We ran PBEsol calculations in GPAW for 10 films with (100) faces that contain oxygen, and the table shows the resulting surface energy, mean nearest-neighbour distance, band gap and electron affinity.

<table>
<tr><th>crystal</th><th>crystal structure</th><th>film</th><th>surface energy (J/m²)</th><th>mean nearest-neighbour distance (Å)</th><th>band gap (eV)</th><th>electron affinity (eV)</th></tr>
<tr><td>SiO2(100)</td><td>P4_12_12</td><td>7.5 Å</td><td>0.501</td><td>1.6330</td><td>5.5</td><td>2.475</td></tr>
<tr><td>Al2O3(100)</td><td>C2/m</td><td>17.3 Å</td><td>0.766</td><td>1.7976</td><td>4.3</td><td>2.603</td></tr>
<tr><td>ZrO2(100)</td><td>P4_2/nmc</td><td>3.6 Å</td><td>0.949</td><td>1.9740</td><td>3.6</td><td>2.608</td></tr>
<tr><td>GeO2(100)</td><td>P4_12_12</td><td>9.9 Å</td><td>0.462</td><td>1.7698</td><td>3.1</td><td>5.243</td></tr>
<tr><td>TaPO5(100)</td><td>P4/nmm</td><td>12.9 Å</td><td>1.319</td><td>1.6323</td><td>2.7</td><td>5.151</td></tr>
<tr><td>SrTiO3(100)</td><td>I4/mcm</td><td>11.0 Å</td><td>1.092</td><td>1.9914</td><td>2.5</td><td>3.798</td></tr>
<tr><td>SnO2(100)</td><td>rutile</td><td>11.9 Å</td><td>1.298</td><td>2.0390</td><td>1.5</td><td>6.534</td></tr>
<tr><td>Nb2O5(100)</td><td>C2/m</td><td>12.9 Å</td><td>0.766</td><td>1.8452</td><td>1.4</td><td>4.427</td></tr>
<tr><td>CsCuO(100)</td><td>Cmcm</td><td>11.8 Å</td><td>0.212</td><td>2.1952</td><td>0.8</td><td>1.442</td></tr>
<tr><td>Nb2SeCO2(100)</td><td>P2_1</td><td>10.9 Å</td><td>0.489</td><td>2.0179</td><td>0.6</td><td>5.852</td></tr>
</table>

Of all entries, Nb2SeCO2(100) has the smallest band gap and SiO2(100) the largest, at 0.6 eV and 5.5 eV respectively. There is a general trend in the table for the band gap to be smaller where the mean nearest-neighbour distance is larger. One exception is Al2O3(100). Its mean nearest-neighbour distance is larger than that of TaPO5(100) (1.7976 Å against 1.6323 Å), yet its band gap is larger (4.3 eV against 2.7 eV). SrTiO3(100) and Nb2O5(100) also go against the tendency: SrTiO3(100) has the larger mean nearest-neighbour distance of the two (1.9914 Å against 1.8452 Å), yet its band gap is larger (2.5 eV against 1.4 eV). For SiO2(100) and TaPO5(100) the mean nearest-neighbour distance is almost the same (1.6330 Å versus 1.6323 Å), yet the band gap of SiO2(100) is 5.5 eV and that of TaPO5(100) is 2.7 eV.